My calculations with r2SCAN in the unnamed plane-wave code gave the density and volume per atom of the 8 crystals that contain tin shown in the table. The mean atomic mass in the table is not a result of my calculations. It follows directly from the formula of each crystal.

```
crystal     structure  density (g/cm³)  volume per atom (Å³)  mean atomic mass (u)
Si7Sn5             Cm            4.246                  25.8                    66
Si5Ge7Sn2        Imm2            4.527                  23.2                    63
Si2Ge3Sn         Imm2            4.628                  23.5                    65
Zr3SnO8            Cm            4.908                  14.7                    43
ZrSiGe4Sn2         Cm            5.336                  25.2                    81
SiGe2Sn3C2       Cmm2            5.798                  19.8                    69
Zn3SnO4          C2/m            6.631                  11.9                    47
Ni2AuPdSn2     P4/nmm           10.954                  16.6                   110
```

In general I found that a higher density goes together with a smaller volume per atom, but not in every case. I noticed at least one case that does not fit. With 5.336 g/cm³, the density of ZrSiGe4Sn2 is higher than the 4.527 g/cm³ of Si5Ge7Sn2, but the volume per atom of ZrSiGe4Sn2 is larger, at 25.2 Å³ against 23.2 Å³.

Density is the mean atomic mass divided by the volume per atom. For ZrSiGe4Sn2 the mean atomic mass is 81 u, and for Si5Ge7Sn2 it is 63 u. This is why ZrSiGe4Sn2 is denser than Si5Ge7Sn2, even though its volume per atom is larger. The mean volume per atom is 23.5 Å³ among the 5 crystals that contain silicon and 14.4 Å³ among those that do not. I found the largest volume per atom for Si7Sn5, at 25.8 Å³, while the smallest belongs to Zn3SnO4, at 11.9 Å³.